Each of the 11 crystals of space group I4/mmm below appears with its degree of spin polarisation near the Fermi level, maximum atomic spin moment and density of states near the Fermi level. The values come from calculations with PBEsol in Quantum ESPRESSO.

```
crystal      degree of spin polarisation (%)  max. spin moment of an atom (μB)  DOS within 0.2 eV of the Fermi level (states/eV per atom)
Co3Pd2                                 68.16                             1.974                                                       0.96
Ba2Ni2S2OF2                            20.96                             0.162                                                       0.56
CrNi3                                  37.96                             1.181                                                       0.95
TlCo2S2                                26.33                             0.751                                                       0.65
Fe3Co2                                 54.81                             2.754                                                       0.65
CaCo2P2                                28.30                             0.535                                                       0.59
FeCo4                                  62.09                             2.504                                                       0.91
Ni2Cu2Rh                               52.73                             0.575                                                       1.43
Ni3Cu                                  69.73                             0.578                                                       1.25
RbFe2As2                               64.94                             0.906                                                       0.82
AlCo2Ni                                68.14                             1.272                                                       1.13
```

The degree of spin polarisation near the Fermi level and the density of states near the Fermi level mostly rise together in this table. Compare Co3Pd2 with Ni2Cu2Rh: the degree of spin polarisation near the Fermi level of Co3Pd2, 68.16 %, exceeds that of Ni2Cu2Rh, 52.73 %, yet the density of states near the Fermi level of Co3Pd2, 0.96 states/eV per atom, is lower than the 1.43 states/eV per atom of Ni2Cu2Rh. Of all entries, Ni3Cu shows the highest degree of spin polarisation near the Fermi level (69.73 %), while Ba2Ni2S2OF2 shows the lowest (20.96 %).